Listed below are 19 crystals with the zinc-blende structure together with their Debye temperature, lattice parameter a and longitudinal speed of sound. The values come from PET-MAD-S 1.6 calculations performed in UPET.

| crystal | elastic Debye temperature (K) | a (Å) | longitudinal speed of sound (km/s) |
|---|---|---|---|
| InBi | 151.7 | 6.7478 | 2.827 |
| HgS | 142.5 | 5.9365 | 3.061 |
| CuI | 183.4 | 6.0113 | 3.397 |
| CdSe | 181.5 | 6.1350 | 3.525 |
| InSb | 198.2 | 6.5407 | 3.605 |
| CuTe | 175.2 | 5.8422 | 3.619 |
| ZnTe | 225.7 | 6.1101 | 3.768 |
| CdS | 200.1 | 5.8768 | 4.107 |
| ZnSe | 280.5 | 5.6652 | 4.375 |
| MgSe | 259.8 | 5.9550 | 4.653 |
| ZnS | 355.9 | 5.3906 | 5.407 |
| InN | 372.1 | 4.9959 | 5.526 |
| YN | 363.3 | 5.2646 | 5.908 |
| ZnO | 387.8 | 4.5521 | 5.909 |
| MgS | 374.0 | 5.6629 | 6.440 |
| GaN | 624.1 | 4.4978 | 7.415 |
| TiC | 484.1 | 4.7164 | 7.616 |
| BeS | 719.6 | 4.8693 | 8.838 |
| AlN | 960.5 | 4.3705 | 10.631 |

The longitudinal speeds of sound and Debye temperatures broadly follow each other: where the longitudinal speed of sound is higher, the Debye temperature is mostly higher too. CuTe and CuI run counter to this tendency. CuTe has the higher longitudinal speed of sound of the two, 3.619 km/s against 3.397 km/s, but a lower Debye temperature, 175.2 K against 183.4 K.